I calculated the ionisation energy and electron affinity of 9 films with (001) faces with PBE0@PBE, using GPAW, and the values are collected in the table below. Before these calculations I had relaxed the crystal structures with PBEsol.

```
crystal         crystal structure                    film  ionisation energy (eV)  electron affinity (eV)
Li2CO3(001)                  C2/c                   5.6 Å                    7.89                    0.45
AgCl(001)               rock salt                  16.3 Å                    6.88                    3.66
SiGeO4(001)                  P2_1                  14.1 Å                    9.91                    4.28
Ir2SbAsS2(001)               P2_1                  17.7 Å                    5.78                    4.07
SrF2(001)                    Pnma                  14.8 Å                    9.39                    0.62
SnO2(001)                       –  8 Å, Sn at the surface                    8.27                    5.39
CaF2(001)                    Pnma                  13.9 Å                    9.85                    0.65
MgZnO2(001)              I4_1/amd                   4.3 Å                    6.30                    2.62
AlN(001)                rock salt                   4.0 Å                    6.16                    1.33
```

The ionisation energy ranges from 5.78 eV for Ir2SbAsS2(001) up to 9.91 eV for SiGeO4(001). As far as I can tell, knowing the ionisation energy of a crystal in this set tells you little about its electron affinity. The electron affinity of SiGeO4(001) is 4.28 eV and that of CaF2(001) is 0.65 eV, even though their ionisation energies are nearly equal (9.91 eV and 9.85 eV).